## Computed maximum atomic spin moment and maximum gap near the Fermi level across point defects in crystals that contain silicon

Below are 20 point defects in crystals that contain silicon with their maximum atomic spin moment and maximum gap near the Fermi level. All values were calculated in GPAW 26.7.0 at the LDA level. Structures were relaxed beforehand with PBE.

| crystal | crystal structure | defect | max. spin moment of an atom (μB) | max. gap near the Fermi level (eV) |
|---|---|---|---|---|
| Al2SiO5 | P-1 | Al vacancy (site 3 of 4), cell of 31 atoms | 0.304 | 4.939 |
| LuScSi2O7 | C2 | F interstitial, cell of 34 atoms | 0.080 | 4.519 |
| SiO2 | I-42d | Ag-doped, cell of 24 atoms | 0.794 | 4.354 |
| SiGeO4 | I-4 | B-doped, cell of 30 atoms | 0.142 | 4.071 |
| ZrHfSi2O8 | I-4m2 | 25% B | 0.133 | 4.007 |
| Si2GeO6 | C2 | 25% Al | 0.151 | 4.003 |
| Ca2SiCO6 | R32 | 25% Na | 0.127 | 3.606 |
| Si3GeO8 | C2 | 6.25% N | 0.300 | 3.584 |
| Si3N4 | I-43d | Si vacancy, cell of 27 atoms | 0.232 | 3.353 |
| Mg4SiGeO8 | Ima2 | Mg vacancy (site 3 of 4), cell of 27 atoms | 0.306 | 3.276 |
| Hf2SiGeO8 | I-4 | Nb-doped, cell of 24 atoms | 0.711 | 2.788 |
| Si3Ge3N8 | R3 | Ga-doped, cell of 28 atoms | 0.051 | 2.427 |
| Si2GeN4 | I-42d | 25% In | 0.085 | 1.827 |
| Ge2SiN4 | I-42d | Ge vacancy, cell of 27 atoms | 0.240 | 1.729 |
| ZrSi5N8 | I-4 | N interstitial, cell of 29 atoms | 0.147 | 1.641 |
| HfTiSi2O8 | Cmmm | F interstitial, cell of 25 atoms | 0.229 | 1.359 |
| Mg2SiGeN4 | Pc | Bi-doped, cell of 32 atoms | 0.113 | 1.354 |
| Si5GeN8 | I-4 | N vacancy (next to 1 Ge and 2 Si), cell of 27 atoms | 0.155 | 1.310 |
| HfSiC2 | R3m | Y-doped, +2.25% biaxial strain in the (0001) plane, cell of 28 atoms | 0.189 | 1.014 |
| Si | diamond | Si interstitial, cell of 55 atoms | 0.000 | 0.463 |

In this table the maximum gap near the Fermi level and the maximum atomic spin moment show no clear relation. Range of maximum atomic spin moment: from 0.000 μB for the Si interstitial in Si up to 0.794 μB for Ag-doped SiO2.